For this exercise we took 7 crystals of space group P-43m that contain palladium and calculated their lattice parameter a, formation energy and band gap with r2SCAN, using VASP. The results are in the table. The column with the mean atomic mass was taken from the formulas, not from the calculations.

| crystal | a (Å) | formation energy (eV/atom) | mean atomic mass (u) | band gap (eV) |
|---|---|---|---|---|
| In7Au4Pd | 6.5035 | −0.263 | 141.5 | 0.000 |
| NiCu4Pd7Sn4 | 6.2369 | −0.339 | 95.8 | 0.000 |
| Mg3Pd3P4 | 5.7297 | −0.411 | 51.6 | 0.000 |
| ZrTi3Pd4Sn4 | 6.2264 | −0.691 | 94.6 | 0.561 |
| Zr3TiPd4Sn4 | 6.3186 | −0.806 | 101.8 | 0.570 |
| Ti4PdPt3Sn4 | 6.1890 | −0.869 | 113.2 | 0.843 |
| Ti4PdPt3Si4 | 5.8643 | −0.974 | 83.0 | 1.064 |

The largest lattice parameter a in the table belonged to In7Au4Pd, with 6.5035 Å, and the smallest to Mg3Pd3P4, with 5.7297 Å. The lattice parameter a and the mean atomic mass tended to move together. Crystals whose lattice parameter a was larger mostly had a mean atomic mass that was higher. The trend did not hold for every pair. NiCu4Pd7Sn4 had the larger lattice parameter a (6.2369 Å against 6.1890 Å), yet its mean atomic mass (95.8 u) was lower than that of Ti4PdPt3Sn4 (113.2 u).